# Crystals that contain barium: band gap and density

This entry collects the band gap and density of 16 crystals that contain barium. All values come from PBEsol calculations run in Quantum ESPRESSO.

```
crystal                band gap (eV)  density (g/cm³)
BaSrHg10 (P6/mmm)                0.0            11.64
BaSrTa2O6 (Fm-3m)                0.0             8.54
BaNi4Si2Pb (P-6m2)               0.0             7.81
BaCaHf2O6 (I-42m)                4.2             7.72
BaHfAl2O6 (Imm2)                 3.9             7.10
BaSrRu2O6 (Pmma)                 0.0             7.10
Ba3MgNb2O9 (P-3m1)               2.8             6.26
Ba2LiRuO6 (Fm-3m)                0.0             6.20
BaCaRuO4 (I4mm)                  0.0             5.98
Ba6GeO8 (Fm-3m)                  0.8             5.68
Ba2SrZr2Nb2O12 (R-3m)            2.2             5.67
BaSr2O3 (P-3m1)                  2.6             5.51
BaGaBO3F2 (P-62c)                5.2             5.13
Ba2IClF2 (P4mm)                  4.3             4.99
Ba3Al2Sn2 (Immm)                 0.0             4.82
BaSr3 (Fm-3m)                    0.0             3.14
```

Of the crystals in the table, BaSrHg10 has the highest density, at 11.64 g/cm³, and BaSr3 has the lowest, at 3.14 g/cm³. Whatever the band gap, the density varies without any evident dependence on it in this set. With PBEsol, calculated band gaps tend to fall below the measured values.